Table of band gap and mean nearest-neighbour distance: crystals that contain cadmium

For 10 crystals that contain cadmium, band gap and mean nearest-neighbour distance were calculated with TM, using VASP. The table gives the results. No calculation went into the mean atomic mass. It is taken from the formula.

```
crystal              band gap (eV)  mean atomic mass (u)  mean nearest-neighbour distance (Å)
Al2GaCd3Bi3Te3 (Cm)           0.00                 122.6                                2.715
AlCdBiTe (R3m)                0.26                 119.0                                2.716
MnCd2 (P4/mmm)                0.00                  93.3                                2.757
Y3CdN (Pm-3m)                 0.00                  78.6                                2.601
RbCdP (P4/nmm)                0.66                  76.3                                2.949
CdS (zinc blende)             1.21                  72.2                                2.539
CdO (rock salt)               0.00                  64.2                                2.362
MgCd3S4 (P-43m)               1.77                  61.2                                2.476
CdSbO3 (R3)                   1.30                  56.4                                2.089
Mg3CdS4 (P-43m)               2.90                  39.2                                2.451
```

The mean nearest-neighbour distance ranges from 2.089 Å for CdSbO3 to 2.949 Å for RbCdP. Crystals with a larger mean nearest-neighbour distance mostly have a higher mean atomic mass as well. RbCdP and Al2GaCd3Bi3Te3 go against this. RbCdP has the larger mean nearest-neighbour distance (2.949 Å against 2.715 Å), yet its mean atomic mass is lower: 76.3 u against 122.6 u.